**Crystals of three elements: density and mean nearest-neighbour distance**

For 10 crystals of three elements, density and mean nearest-neighbour distance were computed at the SevenNet-l3i5 level using SevenNet 0.13.0 and are summarized in the table. Mean atomic mass is determined by the formula and was not computed.

| crystal | density (g/cm³) | mean atomic mass (u) | mean nearest-neighbour distance (Å) |
|---|---|---|---|
| Ta3WC4 (C2/c) | 14.48 | 96.8 | 2.2049 |
| TaWMo2 (P2/m) | 14.04 | 139.2 | 2.7333 |
| HfMoC (P3m1) | 11.07 | 95.5 | 2.1608 |
| Al2CuIr (Cmme) | 9.47 | 77.4 | 2.5738 |
| LuAlO3 (P6_3/mmc) | 7.27 | 50.0 | 1.9367 |
| LuNbO4 (Cmmm) | 7.00 | 55.3 | 2.0399 |
| Si3SnO8 (Cmmm) | 5.05 | 27.6 | 1.8196 |
| TiGeO4 (P-42_1m) | 4.99 | 30.7 | 1.9213 |
| RbAgCl2 (P-3m1) | 3.79 | 66.1 | 2.9825 |
| B2PN (Pmc2_1) | 3.30 | 16.7 | 1.6806 |

Among the listed crystals, density is highest for Ta3WC4 (14.48 g/cm³) and lowest for B2PN (3.30 g/cm³). In most cases the density is higher where the mean atomic mass is higher.

For RbAgCl2 and LuAlO3 the trend does not hold: RbAgCl2 has the higher mean atomic mass (66.1 u, 50.0 u for LuAlO3), and its density of 3.79 g/cm³ is lower than the 7.27 g/cm³ of LuAlO3. The volume per atom of RbAgCl2 (28.9 Å³) exceeds that of LuAlO3 (11.4 Å³). Because density is mean atomic mass over volume per atom, this is why RbAgCl2 is less dense although its atoms are heavier.